Crystals that contain tungsten: calculated density and formation energy

Using the unnamed code, we computed the density and formation energy of 14 crystals that contain tungsten at the PBEsol level. The results are listed in the table. The column for the mean atomic mass contains values derived from the chemical formulae, not from the calculations.

```
crystal     structure  density (g/cm³)  formation energy (eV/atom)  mean atomic mass (u)
W5Mo2            Fmmm           16.908                       0.002                 158.7
Cr2WMoSi8         P-1            6.725                      -0.481                  50.7
Ta2NbW5        I4/mmm           17.523                      -0.095                 171.8
WO2              Pnma           10.001                      -1.792                  71.9
ZrTiTa2W2        Pmna           13.656                       0.148                 144.8
W5Ge3        P6_3/mcm           15.630                       0.239                 142.1
CrAlWN3           R32            9.474                      -0.667                  50.8
WSnO4          I4_1md            8.180                      -1.741                  61.1
NaWO2            R-3m            9.685                      -1.625                  59.7
Cs2WBr3Cl3       R-3m            4.743                      -1.333                  88.4
Li3W4O12        Im-3m            6.948                      -2.168                  49.9
TiW7            Im-3m           17.760                      -0.068                 166.8
CuW              Pmma           15.122                       0.344                 123.7
Nb3WO8           Cmmm            7.121                      -2.427                  49.2
```

Of all entries, the formation energy is highest for CuW, at 0.344 eV/atom, and lowest for Nb3WO8, at -2.427 eV/atom. The mean atomic mass and the formation energy are positively correlated: where the mean atomic mass is higher, the formation energy is usually higher too. For Ta2NbW5 and CuW the trend is reversed: Ta2NbW5 has the higher mean atomic mass of the two (171.8 u against 123.7 u), while its formation energy is lower (-0.095 eV/atom against 0.344 eV/atom). A mean formation energy of -1.951 eV/atom is found for the 5 crystals that contain oxygen, and one of -0.212 eV/atom for all others.